Calculations with PBEsol+D3 in SIESTA give the band gaps shown here. The set holds 7 crystals of four elements. Each crystal structure was first relaxed with PBE, then used in these calculations. Mean atomic mass needs no calculation. The formula alone gives it.

```
crystal	structure	mean atomic mass (u)	band gap (eV)
AlInAsP	R3m	62	0.7
Si3GeSn2N8	C2	36	1.7
Al2Ga2P3N	Pm	38	1.0
MgZn3Se2S2	P3m1	55	1.5
La2AlTlO6	P4/mmm	61	0.2
SiGeSN2	Cm	32	2.8
MgZn3Cd2O6	C222	45	0.6
```

Band gap and mean atomic mass tend to move in opposite directions. Where the band gap is larger, the mean atomic mass is mostly lower. AlInAsP goes against this. Its band gap is larger than that of La2AlTlO6, 0.7 eV against 0.2 eV. Yet its mean atomic mass is higher: 62 u against 61 u.